# Calculated degree of spin polarisation near the Fermi level and density of states near the Fermi level of crystals that contain tin

For 7 crystals that contain tin, the table gives the degree of spin polarisation near the Fermi level and density of states near the Fermi level as calculated with PBEsol in VASP.

```
crystal    structure  degree of spin polarisation (%)  DOS within 0.2 eV of the Fermi level (states/eV per atom)
Pr2MgSnO6     P4/mmm                              100                                                      1.757
Co2NiSn        F-43m                               69                                                      1.598
GaFe6Sn       P4/mmm                               67                                                      0.533
Co3Sn2SeS        R3m                               36                                                      0.518
MnAu2SnS4      I-42m                               21                                                      0.242
TiSnPbC         Pmm2                               14                                                      0.607
TiSi2SnC2       Imm2                                7                                                      0.499
```

In the table, the highest density of states near the Fermi level belongs to Pr2MgSnO6 (1.757 states/eV per atom) and the lowest density of states near the Fermi level to MnAu2SnS4 (0.242 states/eV per atom). Crystals with a higher density of states near the Fermi level tend to have a higher degree of spin polarisation near the Fermi level as well. An exception is TiSnPbC: its density of states near the Fermi level is higher than that of Co3Sn2SeS (0.607 states/eV per atom against 0.518 states/eV per atom), yet its degree of spin polarisation near the Fermi level is lower (14 % against 36 %).